Calculations with PBE in GPAW gave the density of states near the Fermi level and substitution energy of the 16 point defects in crystals that contain silicon listed here.

| crystal | crystal structure | defect | DOS within 0.4 eV of the Fermi level (states/eV per atom) | substitution energy (eV) |
|---|---|---|---|---|
| MoSi2C3 | P3m1 | Al-doped, cell of 48 atoms | 0.288 | 0.846 |
| Ca2Si3C | R32 | Cl-doped, cell of 24 atoms | 0.342 | -1.830 |
| Co3NiSi8 | Fmmm | Ru-doped, cell of 24 atoms | 0.320 | 0.781 |
| CoNi2RuSi8 | Cmmm | Ag-doped, cell of 24 atoms | 0.250 | 2.712 |
| Mo3Si | Pm-3n | Al-doped, cell of 32 atoms | 0.505 | 0.243 |
| ZrFePdSi2 | I-4m2 | Mo-doped, cell of 25 atoms | 0.642 | 2.955 |
| Ti4Si7Ge | C2 | Ta-doped, cell of 24 atoms | 0.322 | 0.187 |
| Si4GeSn3 | Cm | Sb-doped, cell of 32 atoms | 0.139 | 0.563 |
| WMoSi3Ge | P4mm | Pb-doped, cell of 24 atoms | 0.203 | 2.696 |
| TiSi2 | Fddd | Hf-doped, cell of 36 atoms | 0.363 | 0.344 |
| NiPdSiGe | Pmn2_1 | Al-doped, cell of 32 atoms | 0.307 | -0.434 |
| BaSi2 | CdI2 type | Sr-doped, cell of 27 atoms | 0.321 | 0.069 |
| Li2ZnSi3 | P3m1 | Al-doped, cell of 24 atoms | 0.154 | -0.356 |
| Si | I4_1/amd | Ga-doped, cell of 32 atoms | 0.368 | 0.200 |
| WSi2 | I4/mmm | Nb-doped, −2.4% biaxial strain in the (001) plane, cell of 27 atoms | 0.187 | -0.438 |
| Li2CdSiGe2 | R3m | Zn-doped, cell of 24 atoms | 0.244 | 1.063 |

In these results, density of states near the Fermi level and substitution energy did not appear to be related in any clear way. The calculated density of states near the Fermi level was highest for Mo-doped ZrFePdSi2 (0.642 states/eV per atom) and lowest for Sb-doped Si4GeSn3 (0.139 states/eV per atom).

Defect energies were given for neutral defects, with atoms exchanged with the pure elements.